Calculated formation energy and mean nearest-neighbour distance of crystals of space group Pm

For 15 crystals of space group Pm we calculated the formation energy and mean nearest-neighbour distance with optB88-vdW, running SIESTA 5.4.2, and the results are summarised below. Unlike the other columns, the mean atomic mass comes straight from the formula rather than from the calculations.

| crystal | formation energy (eV/atom) | mean nearest-neighbour distance (Å) | mean atomic mass (u) |
|---|---|---|---|
| Pb2SeSO6 | -1.21 | 1.87 | 62.14 |
| Ni3IrSi3Ge | -0.40 | 2.35 | 65.65 |
| Si2GeN4 | -0.92 | 1.77 | 26.40 |
| NiPdPt2Ge4 | -0.34 | 2.49 | 105.72 |
| Bi4Te3Se2S | -0.34 | 2.97 | 140.87 |
| Zn2CdSnO4 | -1.51 | 2.05 | 53.23 |
| Ni2Pd4GeSn2 | -0.30 | 2.51 | 94.79 |
| Pt3IrSi3Ge | -0.53 | 2.44 | 116.79 |
| Ti2Br3Cl3 | -1.85 | 2.48 | 55.22 |
| NiPtSiGe | -0.39 | 2.41 | 88.62 |
| Pd3IrSi3Ge | -0.44 | 2.45 | 83.55 |
| Zr2HfMoC2N2 | -0.97 | 2.27 | 63.62 |
| Re4Se3S5 | -0.42 | 2.45 | 95.17 |
| GeSn2N4 | 0.11 | 1.98 | 52.30 |
| Ti2I3Cl3 | -1.66 | 2.56 | 72.85 |

In most cases a crystal with a higher mean atomic mass also has a larger mean nearest-neighbour distance. The tendency does not hold for Pt3IrSi3Ge against Ti2I3Cl3: the mean atomic mass is higher for Pt3IrSi3Ge (116.79 u against 72.85 u), whereas its mean nearest-neighbour distance is smaller (2.44 Å against 2.56 Å). Likewise, NiPtSiGe has a higher mean atomic mass than Ti2Br3Cl3 (88.62 u and 55.22 u respectively), although the mean nearest-neighbour distance of NiPtSiGe, 2.41 Å, is smaller than that of Ti2Br3Cl3, 2.48 Å. The largest mean nearest-neighbour distance belongs to Bi4Te3Se2S (2.97 Å), the smallest mean nearest-neighbour distance to Si2GeN4 (1.77 Å). Down the group the mean nearest-neighbour distance goes up and down: Ni3IrSi3Ge 2.35 Å, Pd3IrSi3Ge 2.45 Å, Pt3IrSi3Ge 2.44 Å.

Some of these crystals exist only on paper, and calculations of this sort do not show which of them can be made.